**Substitution energy and maximum gap near the Fermi level computed for zinc-doped crystals**

The table listed the substitution energy and maximum gap near the Fermi level of 11 zinc-doped crystals, calculated with PBEsol in GPAW.

```
crystal      crystal structure                                                                defect  substitution energy (eV)  max. gap near the Fermi level (eV)
ScAl2InO6                P-3m1                                            Zn-doped, cell of 30 atoms                     5.528                                2.79
NaScO2                    R-3m  Zn-doped, +4.5% biaxial strain in the (0001) plane, cell of 28 atoms                     3.255                                2.43
AlGa2InS6                   R3                                            Zn-doped, cell of 30 atoms                     1.116                                1.09
Al2InAs3                  P3m1                                            Zn-doped, cell of 24 atoms                     1.001                                0.83
GaIn5S6                      –                                     Zn-doped, sheet, cell of 36 atoms                     0.981                                1.50
GaInSeS                      –                                     Zn-doped, sheet, cell of 36 atoms                     0.820                                1.47
Al7Te10                    R32                                            Zn-doped, cell of 34 atoms                     0.596                                1.49
Ga2HgTe4                   I-4                                            Zn-doped, cell of 35 atoms                     0.538                                0.78
AlGaSbAs                   R3m                                            Zn-doped, cell of 28 atoms                     0.506                                0.43
AlGa3Sb2As2              P-4m2                                            Zn-doped, cell of 32 atoms                     0.395                                0.24
Cu2O                     Pn-3m                                            Zn-doped, cell of 24 atoms                     0.112                                0.34
```

The table showed a tendency for crystals of higher substitution energy to have a larger maximum gap near the Fermi level. An exception was Zn-doped Al2InAs3: its substitution energy of 1.001 eV was higher than the 0.596 eV of Zn-doped Al7Te10, yet its maximum gap near the Fermi level, 0.83 eV, was smaller than that of Zn-doped Al7Te10, 1.49 eV.

The tendency did not hold for Zn-doped AlGa2InS6 and Zn-doped GaIn5S6 either. Of the two, Zn-doped AlGa2InS6 had the higher substitution energy (1.116 eV, against 0.981 eV for Zn-doped GaIn5S6), and yet the maximum gap near the Fermi level of Zn-doped AlGa2InS6, 1.09 eV, was smaller than the 1.50 eV of Zn-doped GaIn5S6. Of the crystals listed, Zn-doped ScAl2InO6 had the highest substitution energy, 5.528 eV, and Zn-doped Cu2O had the lowest substitution energy, 0.112 eV. The 3 crystals that contain oxygen had a mean substitution energy of 2.965 eV, the others a mean of 0.744 eV. All defects were neutral. Their energies referred to atoms exchanged with the pure elements.